### Reading a table of volume per atom and transverse speed of sound for crystals that contain cadmium

Here we look at 11 crystals that contain cadmium. For each one, the volume per atom and transverse speed of sound were computed with Stillinger-Weber, using LAMMPS, and the results are collected in the table.

| crystal | volume per atom (Å³) | transverse speed of sound (km/s) |
|---|---|---|
| CdHg3Te3Se (Cm) | 32.22 | 1.50 |
| ZnCd6Hg3Te8Se2 (C2) | 31.99 | 1.74 |
| Zn2Cd2HgTe5 (Cm) | 31.56 | 1.76 |
| ZnCd2Hg2Se5 (Imm2) | 26.80 | 1.92 |
| CdHgSeS (Ima2) | 26.41 | 2.05 |
| ZnCd2HgSe4 (Pm) | 26.48 | 2.09 |
| Cd4TeSe3 (P3m1) | 29.16 | 2.15 |
| Zn3Cd3Te4S2 (Pm) | 27.91 | 2.19 |
| Zn3CdSe4 (P-4m2) | 23.93 | 2.30 |
| CdSe (zinc blende) | 27.68 | 2.33 |
| ZnCd2HgS4 (Amm2) | 23.60 | 2.46 |

The largest volume per atom belongs to CdHg3Te3Se (32.22 Å³), the smallest to ZnCd2HgS4 (23.60 Å³). Sort the rows by transverse speed of sound and the volume per atom mostly drops as you go, so a higher transverse speed of sound usually means a smaller volume per atom. Cd4TeSe3 and ZnCd2Hg2Se5 run against this tendency. Cd4TeSe3 has the higher transverse speed of sound of the two (2.15 km/s and 1.92 km/s), while its volume per atom is larger (29.16 Å³ and 26.80 Å³). Judging by transverse speed of sound alone, you might expect the trend to hold for Zn3Cd3Te4S2 and CdHgSeS, since Zn3Cd3Te4S2 has the higher transverse speed of sound (2.19 km/s against 2.05 km/s). It does not hold here either: the volume per atom of Zn3Cd3Te4S2, 27.91 Å³, is larger than the 26.41 Å³ found for CdHgSeS. The 5 crystals that contain tellurium have a mean volume per atom of 30.57 Å³. For the others the mean is 25.82 Å³.